I computed lattice parameter c and minimum direct gap for 7 crystals of space group P4/nmm that contain nitrogen with HSE06, using VASP 6.6.1. The results are in the table. The mean atomic mass column comes straight from the formula.

```
crystal  mean atomic mass (u)  c (Å)  minimum direct gap (eV)
BaZrN2                   64.1   8.40                     2.12
BaHfN2                   86.0   8.40                     2.33
ScInN2                   46.9   9.15                     1.69
ScGaN2                   35.7   8.52                     1.50
CaHfN2                   61.6   8.14                     2.86
HfPbN2                  103.4   7.92                     1.28
ScAlN2                   25.0   8.42                     1.29
```

Where the mean atomic mass is higher, the lattice parameter c is mostly smaller. ScInN2 and ScAlN2 go against this. ScInN2 has the higher mean atomic mass (46.9 u against 25.0 u), yet its lattice parameter c is larger: 9.15 Å against 8.42 Å.